Using PBE in SIESTA, we calculated the density of states near the Fermi level and work function of 13 films with (100) faces that contain gallium, and the results are listed below.

| crystal | crystal structure | film | DOS within 0.2 eV of the Fermi level (states/eV per atom) | work function (eV) |
|---|---|---|---|---|
| TiGa3(100) | I4/mmm | 7.6 Å | 0.76 | 4.143 |
| Ti2Al3Ga3(100) | – | 8 Å, Al at the surface | 0.73 | 4.107 |
| MnGaNi2(100) | I4/mmm | 5.7 Å | 0.67 | 4.106 |
| Ga2SnPb(100) | – | 11 Å, Pb at the surface | 0.56 | 3.615 |
| Ti2Ga3Ge3(100) | – | 8 Å, Ge at the surface | 0.53 | 4.071 |
| Ta2Ga3(100) | P4/m | 22.4 Å | 0.50 | 3.970 |
| GaSn(100) | – | 11 Å, Sn at the surface | 0.50 | 3.843 |
| Ga2SiSn(100) | – | 11 Å, Si at the surface | 0.48 | 4.241 |
| Ga2GeSn(100) | – | 11 Å, Ge at the surface | 0.48 | 4.090 |
| Ti2Ga3Si3(100) | – | 8 Å, Si at the surface | 0.47 | 4.232 |
| YTaGa6(100) | I4mm | 10.0 Å | 0.43 | 3.761 |
| GaCoAgO3(100) | Pmn2_1 | 8.0 Å | 0.42 | 4.835 |
| CaGa3Si(100) | I4mm | 6.8 Å | 0.34 | 3.777 |

For density of states near the Fermi level, the extremes are TiGa3(100) (0.76 states/eV per atom), with the highest value, and CaGa3Si(100) (0.34 states/eV per atom), with the lowest value. In this table, work function and density of states near the Fermi level show no clear relation to each other. The 4 crystals that contain titanium have a mean density of states near the Fermi level of 0.62 states/eV per atom. The rest average 0.49 states/eV per atom.